### Crystals that contain titanium: calculated densities of states near the Fermi level

We report the densities of states near the Fermi level of 14 crystals that contain titanium, calculated at the PBE level with CP2K. The geometries used here come from earlier relaxations with LDA. The mean atomic mass is not a calculated result but follows directly from the formula.

| crystal | structure | DOS within 0.2 eV of the Fermi level (states/eV per atom) | mean atomic mass (u) |
|---|---|---|---|
| Hf2Ti7 | Amm2 | 0.88 | 76.9 |
| TiP | NiAs type | 0.72 | 39.4 |
| Ti3Nb3C4 | P3m1 | 0.59 | 47.0 |
| Ti4ZnSnN2 | P-6m2 | 0.55 | 50.4 |
| Ti3NbSi4 | Pmmm | 0.55 | 43.6 |
| TiSi | Cmmm | 0.54 | 38.0 |
| TiVO4 | I-4m2 | 0.48 | 27.1 |
| TiAl2 | Cmmm | 0.42 | 33.9 |
| TiTaAl4 | Amm2 | 0.40 | 56.1 |
| TiVCN | R3m | 0.40 | 31.2 |
| TiTaNbC3 | I4mm | 0.32 | 59.6 |
| TiWO4 | I-4m2 | 0.29 | 49.3 |
| TiTaAl6 | Cmmm | 0.28 | 48.8 |
| La2TiMnO6 | Fm-3m | 0.28 | 47.7 |

Across these crystals, the density of states near the Fermi level gives little guide to the mean atomic mass.